**Calculated values: net spin moments per atom of crystals that contain cobalt**

Below are 10 crystals that contain cobalt with their net spin moments per atom. The values come from calculations with PBE, run in CP2K. Before these calculations, all crystal structures had been relaxed with LDA. The mean atomic mass comes from the chemical formula, not from the calculations.

```
crystal            mean atomic mass (u)  net moment per atom (μB)
MnCoAs (P4/nmm)                      63                     1.019
Co2SiO4 (I-42m)                      30                     0.857
LiCdCo4Au2 (Pmmm)                    94                     0.820
ZnCo2Au (C2/m)                       95                     0.775
Zn2Co4AgAu (P2/m)                    84                     0.768
ZnCo2Ag (C2/m)                       73                     0.763
Mn2FeCoB4 (Pm)                       33                     0.619
CoWAs (P4/nmm)                      106                     0.085
CoNi2O3 (Immm)                       37                     0.000
CdCoF4 (P4/mmm)                      41                     0.000
```

In this table, the mean atomic mass does not clearly track the net spin moment per atom.

Some of these crystals exist only on paper. Calculations of this kind do not show which ones can be made.